### Effective hole mass and mean nearest-neighbour distance across crystals of space group P-43m

For 10 crystals of space group P-43m, the effective hole mass and mean nearest-neighbour distance given below were calculated at the PBEsol level using ABINIT 10.8.3.

| crystal | hole mass (mₑ) | mean nearest-neighbour distance (Å) |
|---|---|---|
| GaB3P4 | 0.239 | 2.0443 |
| B4P3N | 0.268 | 1.7814 |
| Al4AsP3 | 0.310 | 2.3833 |
| Ga3BP4 | 0.324 | 2.1553 |
| Hf4CoIr3Sb4 | 0.345 | 2.6492 |
| Mg4TeSe3 | 0.462 | 2.6088 |
| MgZn3O4 | 0.618 | 1.9675 |
| InB3N4 | 1.013 | 1.7058 |
| Ti3SiC4 | 1.236 | 1.9565 |
| Na3Li5O4 | 1.577 | 2.1326 |

In terms of effective hole mass, Na3Li5O4 (1.577 mₑ) and GaB3P4 (0.239 mₑ) mark the two ends of the range. The effective hole mass and the mean nearest-neighbour distance of these crystals do not appear to be related in any systematic way. Of the crystals listed, 4 contain phosphorus. Their mean effective hole mass is 0.285 mₑ, while that of the others is 0.875 mₑ.